### The volume per atom, c-axis Drude plasma energy and density of states near the Fermi level of crystals that contain tellurium

Below are 11 crystals that contain tellurium with their volume per atom, c-axis Drude plasma energy and density of states near the Fermi level, each calculated with PBE+D3(BJ) using VASP.

| crystal | structure | volume per atom (Å³) | c-axis Drude plasma energy (eV) | DOS within 0.2 eV of the Fermi level (states/eV per atom) |
|---|---|---|---|---|
| NiTe2 | CdI2 type | 21.74 | 5.28 | 0.53 |
| Pd2Te2SeS | P3m1 | 20.61 | 4.48 | 0.42 |
| PdTeS | P3m1 | 19.77 | 4.37 | 0.42 |
| NbTe2 | CdI2 type | 25.01 | 2.85 | 0.65 |
| NbTe2 | P6_3/mmc | 24.89 | 1.92 | 0.81 |
| TaTe2 | R3m | 25.59 | 1.16 | 0.87 |
| NbTe2 | R3m | 25.27 | 0.82 | 0.90 |
| Zr2Te2SeS | P3m1 | 25.94 | 0.63 | 0.23 |
| ZrMoTeS3 | P3m1 | 20.41 | 0.31 | 0.62 |
| NbMoTe2Se2 | P3m1 | 22.47 | 0.24 | 0.58 |
| HfMoTeS3 | P3m1 | 20.36 | 0.23 | 0.58 |

Knowing the c-axis Drude plasma energy of a crystal here tells you little about its density of states near the Fermi level. The c-axis Drude plasma energy is highest for NiTe2, with 5.28 eV, and lowest for HfMoTeS3, with 0.23 eV.